### Calculated mean nearest-neighbour distance and work function of films that contain titanium

Below are r2SCAN values of mean nearest-neighbour distance and work function for 8 films that contain titanium, all calculated with VASP 6.6.1.

```
crystal	crystal structure	film	mean nearest-neighbour distance (Å)	work function (eV)
TiMoP2(010)	Imm2	6.6 Å	2.443	4.4
ZrTi2CN2(110)	I4/mmm	8.8 Å	2.084	2.9
Ti5VN6(100)	C2/m	18.8 Å	2.061	2.9
TiMoC2(11-20)	R-3m	4.5 Å	2.094	4.2
ZrTiN(100)	Pmn2_1	6.3 Å	2.037	3.0
TiAlRu2(110)	P4/mmm	6.4 Å	2.565	4.6
ZrTiN2(11-20)	R-3m	6.2 Å	2.040	2.8
TiSi3C4(11-20)	P3m1	4.7 Å	1.835	4.7
```

Knowing the mean nearest-neighbour distance of a crystal here says little about its work function.